In this example we look at 16 crystals that contain tin. For each of them the table gives the band gap, volume per atom and formation energy, all calculated with r2SCAN+rVV10 using VASP.

\begin{tabular}{lrrrr}
\hline
crystal & structure & band gap (eV) & volume per atom (Å³) & formation energy (eV/atom) \\
\hline
SnPbBr4 & R-3m & 2.35 & 34.33 & -1.12 \\
HfSnTe2Se2 & P3m1 & 0.00 & 28.95 & -0.75 \\
SnPb & CsCl type & 0.00 & 28.55 & 0.12 \\
SnPbSeS & Amm2 & 0.80 & 26.29 & -0.56 \\
SnCl2 & Pnma & 3.34 & 25.87 & -1.21 \\
GeSnSe2 & P2\_1/c & 1.02 & 25.49 & -0.34 \\
Sn4SeS3 & P1 & 0.99 & 25.37 & -0.53 \\
MoSnTeSe3 & P3m1 & 0.00 & 25.05 & -0.30 \\
NbSnSe2S2 & P-3m1 & 0.00 & 22.55 & -0.76 \\
Ge2Sn3Pb3C4 & P3m1 & 0.00 & 21.36 & 0.93 \\
Mo3SnS8 & P-6m2 & 0.19 & 19.11 & -0.78 \\
Sn2CS2 & I4/mmm & 0.00 & 18.08 & 0.47 \\
TaSn2BiO6 & Pmm2 & 1.84 & 16.08 & -1.82 \\
GeSnO3 & R-3 & 2.98 & 15.19 & -1.58 \\
ZrNi4Sn & F-43m & 0.00 & 13.39 & -0.38 \\
SiGeSn2O8 & Immm & 2.33 & 10.23 & -2.13 \\
\hline
\end{tabular}

There is a clear inverse trend between the band gap and the formation energy. On the whole, the crystals with a larger band gap show a lower formation energy. The comparison of GeSnSe2 with NbSnSe2S2 goes against the trend. Although GeSnSe2 has the larger band gap of the two, 1.02 eV rather than 0.00 eV, its formation energy is higher: -0.34 eV/atom against -0.76 eV/atom. The mean band gap is 2.38 eV for the 3 crystals that contain oxygen and 0.67 eV for the crystals that remain. It is worth remembering that such calculations say nothing about whether each of these crystals can be produced, and a few of them exist only on paper.